Table of band gap and elastic constant C12 for crystals that contain sulfur

This table covers band gap and elastic constant C12 for 16 crystals that contain sulfur. The numbers come from calculations. They were run in SIESTA with vdW-DF-cx.

| crystal | structure | band gap (eV) | C12 (GPa) |
|---|---|---|---|
| YPbPS | P4/mmm | 0.00 | 76.6 |
| LuS | rock salt | 0.00 | 19.9 |
| PtSeS | P3m1 | 0.00 | 64.9 |
| TiPbSO2 | P4/mmm | 0.21 | 155.6 |
| GePbSeS | R3m | 0.24 | 26.8 |
| PbS | rock salt | 0.43 | 12.2 |
| Pb2SeS | R-3m | 0.44 | 27.3 |
| SnS2 | R-3m | 0.67 | 29.3 |
| MgHgS2 | R3m | 0.84 | 51.0 |
| WS2 | R3m | 0.93 | 54.6 |
| GaInS2 | P-6m2 | 0.99 | 28.2 |
| CdS | P6_3mc | 1.23 | 59.5 |
| GaS | R-3m | 1.52 | 28.2 |
| CaS | rock salt | 2.29 | 20.9 |
| CaAl2S4 | spinel | 2.46 | 71.3 |
| MgS | P6_3mc | 3.43 | 45.1 |

In this set, the band gap does not follow the elastic constant C12 in any clear way. Among these crystals, TiPbSO2 has the highest elastic constant C12. PbS has the lowest one.